Computed maximum atomic spin moment and maximum gap near the Fermi level for point defects in crystals that contain oxygen

The values in the table below are the maximum atomic spin moment and maximum gap near the Fermi level of 9 point defects in crystals that contain oxygen, calculated with SCAN using VASP 6.6.1. The crystal structures themselves had been relaxed beforehand with PBE.

| crystal | crystal structure | defect | max. spin moment of an atom (μB) | max. gap near the Fermi level (eV) |
|---|---|---|---|---|
| HfTiGe2O8 | I-4m2 | Al-doped, cell of 24 atoms | 0.2 | 3.1 |
| Al3GaO6 | R3 | 16.7% Sn | 0.4 | 2.7 |
| Ba2I2O | Ibam | 25% Se | 0.5 | 2.5 |
| Sr2TiO4 | Fmmm | Ti vacancy, −2% biaxial strain in the (110) plane, cell of 34 atoms | 0.7 | 2.4 |
| Na2TaNbO6 | R-3 | Na-on-Nb antisite, cell of 40 atoms | 0.4 | 2.2 |
| GeO2 | rutile | N-doped, cell of 24 atoms | 0.6 | 1.6 |
| LuBi2ClO4 | P4/mmm | 25% Ti | 0.8 | 1.6 |
| Mg2Zn3O5 | Cm | Fe-doped, cell of 30 atoms | 3.6 | 1.1 |
| SrTiO3 | Cm | 25% V, +0.75% biaxial strain in the (11-20) plane | 0.9 | 0.9 |

Al-doped HfTiGe2O8 comes out with the largest maximum gap near the Fermi level in the table (3.1 eV), and SrTiO3 with 25% V with the smallest maximum gap near the Fermi level (0.9 eV). The maximum gap near the Fermi level tends to move opposite to the maximum atomic spin moment, in the sense that crystals whose maximum atomic spin moment is larger mostly have a smaller maximum gap near the Fermi level. Ba2I2O with 25% Se and the Na-on-Nb antisite in Na2TaNbO6 go against the trend. With a maximum atomic spin moment of 0.5 μB, Ba2I2O with 25% Se lies above the Na-on-Nb antisite in Na2TaNbO6 at 0.4 μB, while its maximum gap near the Fermi level is larger, at 2.5 eV against 2.2 eV.